### Crystals of four elements: formation energy, volume per atom, band gap and effective hole mass

The formation energy, volume per atom, band gap and effective hole mass tabulated here were calculated for 9 crystals of four elements. The calculations used PBE and were run in VASP.

| crystal | formation energy (eV/atom) | volume per atom (Å³) | band gap (eV) | hole mass (mₑ) |
|---|---|---|---|---|
| Ga2Tl2Te3Se (Pma2) | -0.41 | 31.3 | 0.546 | 0.58 |
| Mg2SiSnN4 (P2_1) | -0.74 | 12.4 | 2.169 | 1.86 |
| Mg2ZnGeO4 (P2/m) | -1.78 | 10.8 | 1.608 | 1.27 |
| Zn7HgSe7S (Pm) | -0.63 | 24.0 | 0.632 | 0.24 |
| YScBN3 (C2/m) | -1.20 | 11.1 | 0.390 | 1.22 |
| NaCuTe2H2 (Pccm) | -0.10 | 25.5 | 1.347 | 0.65 |
| LaTaSn2O6 (R-3) | -2.31 | 15.8 | 2.470 | 0.71 |
| Mg5Cd5Se8S2 (Cm) | -0.95 | 27.5 | 1.235 | 0.42 |
| Al3In2As3N8 (Pm) | -0.14 | 13.4 | 0.796 | 1.07 |

The largest effective hole mass in the table belongs to Mg2SiSnN4 (1.86 mₑ). The smallest effective hole mass belongs to Zn7HgSe7S (0.24 mₑ). The volume per atom and the effective hole mass broadly move in opposite directions: entries whose volume per atom is larger mostly have an effective hole mass that is smaller. An exception is Ga2Tl2Te3Se compared with Zn7HgSe7S: although the volume per atom of Ga2Tl2Te3Se is larger (31.3 Å³ against 24.0 Å³), its effective hole mass is larger (0.58 mₑ against 0.24 mₑ). A mean effective hole mass of 1.38 mₑ is found for the 3 crystals that contain nitrogen, and one of 0.65 mₑ for those that do not.